This table holds bulk modulus and volume per atom for 11 crystals of space group P-3m1. The calculations used PET-OMat-S as implemented in UPET.

```
crystal,bulk modulus (GPa),volume per atom (Å³)
Ti2VCN2,271.3,9.50
Hf2CrN3,247.9,10.62
Zr2HfCN2,228.8,12.33
MgNi2O3,173.0,9.47
Hf4BS2N,156.1,15.19
FeCo2Si6,143.1,12.93
YTaBe2Si2,132.9,14.87
YCd2Si2,65.6,22.49
CrGeTe2,52.7,25.84
BaSrIn4P4,48.4,27.80
CdAuSn2,40.9,26.64
```

The largest volume per atom is found for BaSrIn4P4 (27.80 Å³), the smallest volume per atom for MgNi2O3 (9.47 Å³). Where the bulk modulus is higher, the volume per atom is usually smaller. Hf2CrN3 is an exception. Its bulk modulus is higher than that of MgNi2O3 (247.9 GPa against 173.0 GPa), but its volume per atom is larger (10.62 Å³ against 9.47 Å³). The mean volume per atom is 11.91 Å³ for the 4 crystals that contain nitrogen and 20.01 Å³ for the rest.

Calculations like these cannot tell whether each crystal can be made. Some of them exist only on paper.